### Table of transverse speed of sound and minimum optical phonon frequency for crystals that contain zirconium

Below, the transverse speed of sound and minimum optical phonon frequency are listed for 9 crystals that contain zirconium. These values were obtained from calculations with PET-OMat-S in UPET 0.3.1.

```
crystal     structure  transverse speed of sound (km/s)  min. optical phonon at Γ (cm⁻¹)
ZrHfNbN3        P-3m1                              3.56                             70.7
ZrHf2VO8         Cmmm                              3.71                             78.7
ZrNiRuSi2       I-4m2                              3.39                            123.5
ZrCr3N4          Cmmm                              4.56                            120.3
ZrHf4N5          R-3m                              3.31                             76.3
ZrTa3C4          C2/m                              3.90                             91.0
Zr2HfVN4         C2/m                              3.85                            -83.2
ZrHfTi2N4        Cmmm                              4.14                             46.0
Zr2NiRuSi2       R-3m                              2.61                            119.0
```

- The minimum optical phonon frequency ranges from -83.2 cm⁻¹ for Zr2HfVN4 to 123.5 cm⁻¹ for ZrNiRuSi2.
- When the crystals are compared by minimum optical phonon frequency and by transverse speed of sound, no clear connection between the two is found.
- A clear difference in transverse speed of sound (4.56 km/s against 2.61 km/s) is found between ZrCr3N4 and Zr2NiRuSi2, even though their minimum optical phonon frequencies (120.3 cm⁻¹ and 119.0 cm⁻¹) are close.
- For the 5 crystals that contain hafnium, the mean minimum optical phonon frequency is 37.7 cm⁻¹. For the remaining ones, it is 113.5 cm⁻¹.

In the phonon table, imaginary frequencies have been written as negative values. When one of these is found, the structure cannot be regarded as stable in its present form. Some of the crystals here exist only on paper, and calculations of this kind cannot show whether all of them can be made.